This table collects calculated mean nearest-neighbour distance and density for 13 crystals of space group P4/mmm, obtained with SevenNet-l3i5 as implemented in SevenNet. The column of mean atomic mass derives from the chemical formula rather than from the calculations.

| crystal | mean atomic mass (u) | mean nearest-neighbour distance (Å) | density (g/cm³) |
|---|---|---|---|
| BaSiB12 | 21.08 | 1.8976 | 3.290 |
| NaCuO2 | 29.63 | 2.0252 | 4.235 |
| ZrSiO4 | 30.55 | 2.0678 | 5.258 |
| LiMg14FeO16 | 20.59 | 2.0734 | 3.550 |
| CaTi2PbO6 | 43.90 | 2.1108 | 6.017 |
| Ba2YCu3O8 | 48.73 | 2.1328 | 6.323 |
| KCoF3 | 31.01 | 2.2165 | 3.752 |
| ZrWN2 | 75.77 | 2.2386 | 11.055 |
| AlCuPd2 | 75.84 | 2.6561 | 8.971 |
| Mg3Ag2P2Se | 53.70 | 2.6949 | 4.803 |
| CuPd2Sn | 98.77 | 2.7929 | 10.334 |
| Cs2HgPBr6 | 97.68 | 2.9334 | 4.695 |
| SnPbTeSe | 133.12 | 3.1447 | 6.961 |

In general, a higher density goes with a higher mean atomic mass in this table, though not in every case. This does not hold for Ba2YCu3O8 and Cs2HgPBr6. The density of Ba2YCu3O8 is higher (6.323 g/cm³ against 4.695 g/cm³), while its mean atomic mass is lower (48.73 u against 97.68 u). The lower density of Cs2HgPBr6 comes from its volume per atom, 34.55 Å³ compared with 12.80 Å³ for Ba2YCu3O8. This outweighs its heavier atoms.